Listed below are 9 films that contain arsenic together with their ionisation energy and band gap, as calculated with PBEsol using VASP 6.6.1.

```
crystal           crystal structure                    film  ionisation energy (eV)  band gap (eV)
AlGa2As2P(100)                I-4m2                   4.0 Å                    5.43           1.62
Co2SbAsSe2(001)                P2_1                  17.4 Å                    4.80           0.23
AlGa3As3P(010)                   Cm                   7.9 Å                    5.16           0.99
Al6SbAs2P3(100)                  C2                  12.0 Å                    5.28           0.78
LiInAsCl(11-20)                 R3m                   6.3 Å                    5.04           1.05
CdAs(010)                         –  8 Å, As at the surface                    4.62           0.66
AlAs(001)                      Pa-3                  10.4 Å                    5.37           1.18
AlIn4As3P2(100)               I-4m2                   6.3 Å                    5.05           0.32
Ga4CdAs4S(11-20)                R3m                   6.0 Å                    5.16           0.46
```

In general, a larger band gap goes with a higher ionisation energy, although the trend is not strict. The trend does not hold for LiInAsCl(11-20) and Ga4CdAs4S(11-20). Although the band gap of LiInAsCl(11-20) is larger, at 1.05 eV compared with 0.46 eV, its ionisation energy is lower: 5.04 eV against 5.16 eV. The 5 crystals that contain aluminium have a mean ionisation energy of 5.26 eV, while the others average 4.91 eV. Of all entries, AlGa2As2P(100) shows the highest ionisation energy and CdAs(010) the lowest, with values of 5.43 eV and 4.62 eV.